Survey of band gaps in crystals that contain hydrogen

This table brings together the band gaps of 11 crystals that contain hydrogen. The numbers come from calculations with G0W0@PBE in VASP 6.6.1. Before these calculations, all structures had been relaxed with PBEsol. The mean atomic mass listed for each crystal is fixed by its formula and is not an outcome of the calculations.

```
crystal                    band gap (eV)  mean atomic mass (u)
KHO (R3m)                           6.35                  18.7
Ba2Na2H3F3 (P-4m2)                  5.61                  38.1
CsCaH3 (cubic perovskite)           5.54                  35.2
KNa3H4 (Pm-3m)                      5.16                  14.0
RbH (rock salt)                     5.12                  43.2
Mg3H3N (Pm-3m)                      4.78                  12.8
CsK3H4 (Pm-3m)                      4.73                  31.8
KV2HO6 (R3)                         3.91                  23.8
MgH2 (Pnma)                         3.38                   8.8
CdSnH2O4 (Pm)                       2.63                  37.1
SrGaGeH (P3m1)                      0.87                  57.7
```

The largest band gap belongs to KHO and the smallest band gap to SrGaGeH, with 6.35 eV and 0.87 eV respectively. In this table, the band gap and the mean atomic mass show no clear relation to each other. Close in band gap (5.16 eV and 5.12 eV), KNa3H4 and RbH still end up well apart in mean atomic mass (14.0 u and 43.2 u).